This table covers 9 crystals of space group I-4m2. Their elastic constant C13, maximum zone-centre phonon frequency without LO shift and Debye temperature were calculated in VASP 6.6.1 at the PBE level.

| crystal | C13 (GPa) | max. phonon at Γ, no LO shift (cm⁻¹) | elastic Debye temperature (K) |
|---|---|---|---|
| Ga2In3P5 | 49.0 | 343.5 | 333 |
| ScNbSi2O8 | 142.5 | 1004.5 | 740 |
| Mg5Se3S2 | 42.7 | 370.4 | 287 |
| In5AsP4 | 43.8 | 313.2 | 277 |
| In5As2P3 | 41.8 | 306.3 | 264 |
| Si4SnC5 | 118.9 | 860.9 | 880 |
| LaNbSi2O8 | 114.8 | 1005.7 | 525 |
| YNbSi2O8 | 125.6 | 1023.0 | 663 |
| GaIn2P3 | 48.0 | 331.2 | 325 |

Looking across the table, maximum zone-centre phonon frequency without LO shift and elastic constant C13 mostly move together, a higher maximum zone-centre phonon frequency without LO shift usually meaning a higher elastic constant C13. Compare Mg5Se3S2 and GaIn2P3: Mg5Se3S2 has the higher maximum zone-centre phonon frequency without LO shift, 370.4 cm⁻¹ against 331.2 cm⁻¹, yet its elastic constant C13 of 42.7 GPa is lower than the 48.0 GPa found for GaIn2P3. The highest maximum zone-centre phonon frequency without LO shift in the table belongs to YNbSi2O8 (1023.0 cm⁻¹), the lowest to In5As2P3 (306.3 cm⁻¹). Taken as a group, the 4 crystals that contain silicon have a mean maximum zone-centre phonon frequency without LO shift of 973.5 cm⁻¹, while the others have one of 332.9 cm⁻¹.